The table lists the densities of states near the Fermi level of 6 crystals that contain boron, calculated with SCAN in GPAW. The geometries used here come from an earlier relaxation with PBE. The mean atomic mass follows from the chemical formula alone.

```
crystal	structure	mean atomic mass (u)	DOS within 0.2 eV of the Fermi level (states/eV per atom)
Ga2InBAs4	P3m1	70.60	0.051
Cd3Si3B2C2	P-6m2	46.71	0.227
La3AlB	Pm-3m	90.90	0.976
CoBC	P-6m2	27.25	0.325
Cd3Pb3B2C2	P-6m2	100.45	0.400
LiBC5	Amm2	11.11	0.021
```

As a tendency, the mean atomic mass increases with the density of states near the Fermi level. CoBC has a higher density of states near the Fermi level than Ga2InBAs4, 0.325 states/eV per atom against 0.051 states/eV per atom. Its mean atomic mass is nevertheless lower, 27.25 u against 70.60 u. The highest density of states near the Fermi level in the table belongs to La3AlB, at 0.976 states/eV per atom, and the lowest to LiBC5, at 0.021 states/eV per atom.

The calculations say nothing about whether each crystal can actually be made. Several of them are hypothetical.